# Survey of films with (110) faces: work function and density of states near the Fermi level

The table lists the work function and density of states near the Fermi level of 6 films with (110) faces, all calculated with HISS in the unnamed plane-wave code. All calculations start from structures that had been relaxed with PBEsol.

```
crystal,crystal structure,film,work function (eV),DOS within 0.2 eV of the Fermi level (states/eV per atom)
Fe5Ru2Si7(110),–,"14 Å, Ru at the surface",5.047,0.15
Fe5Os2Si7(110),–,"14 Å, Os at the surface",4.967,0.16
V3PtRu2(110),–,"13 Å, Pt at the surface",4.845,0.51
FeSi(110),–,"14 Å, Fe at the surface",4.802,0.17
VRu(110),–,"13 Å, Ru at the surface",4.761,0.79
Mn2GaCo(110),F-43m,4.0 Å,3.857,0.27
```

The work function and the density of states near the Fermi level tend to move in opposite directions: a larger work function usually comes with a lower density of states near the Fermi level. Compare V3PtRu2(110) with FeSi(110): a larger work function for V3PtRu2(110) (4.845 eV against 4.802 eV) comes with a higher density of states near the Fermi level (0.51 states/eV per atom against 0.17 states/eV per atom). VRu(110) has the highest density of states near the Fermi level in the table, 0.79 states/eV per atom, and Fe5Ru2Si7(110) has the lowest, at 0.15 states/eV per atom.